### Computed density of states near the Fermi level, mean nearest-neighbour distance and surface energy in films with (101) faces

For 16 films with (101) faces, we collect here the density of states near the Fermi level, mean nearest-neighbour distance and surface energy as obtained from r2SCAN calculations carried out in VASP.

```
crystal	crystal structure	film	DOS within 0.2 eV of the Fermi level (states/eV per atom)	mean nearest-neighbour distance (Å)	surface energy (J/m²)
BaCu2As2(101)	I4/mmm	7.9 Å	0.46	2.56	0.616
Hf2Ge(101)	I4/mcm	10.2 Å	0.56	2.75	2.143
CuO(101)	P4_2/mmc	15.1 Å	0.57	1.90	0.815
YTi2S4I(101)	P4/mmm	4.1 Å	0.84	2.41	0.297
NiMo2(101)	I4/mcm	9.2 Å	1.14	2.44	2.864
Ta2Mo5(101)	I4/mmm	9.4 Å	0.97	2.64	3.596
TiAl(101)	P4/mmm	4.6 Å	1.41	2.76	1.907
LaNi2As2(101)	I4/mmm	3.8 Å	0.68	2.40	0.927
W2B(101)	I4/mcm	7.2 Å	0.51	2.28	3.470
Zr2Ni(101)	I4/mcm	8.0 Å	1.15	2.61	1.858
Cd(101)	I4/mmm	13.9 Å	0.39	2.98	0.726
TiSb2(101)	I4/mcm	10.8 Å	0.55	2.81	0.949
Zr2Rh(101)	I4/mcm	8.4 Å	1.16	2.66	1.814
Al3Ru2(101)	I4/mmm	6.0 Å	0.46	2.49	2.686
RhPb2(101)	I4/mcm	4.4 Å	0.74	2.75	0.642
Zr2Ir(101)	I4/mcm	8.5 Å	0.97	2.66	1.854
```

At one end of the range stands Ta2Mo5(101), with a surface energy of 3.596 J/m², and at the other YTi2S4I(101), with 0.297 J/m². Knowing the surface energy of a crystal in this set says little about its density of states near the Fermi level.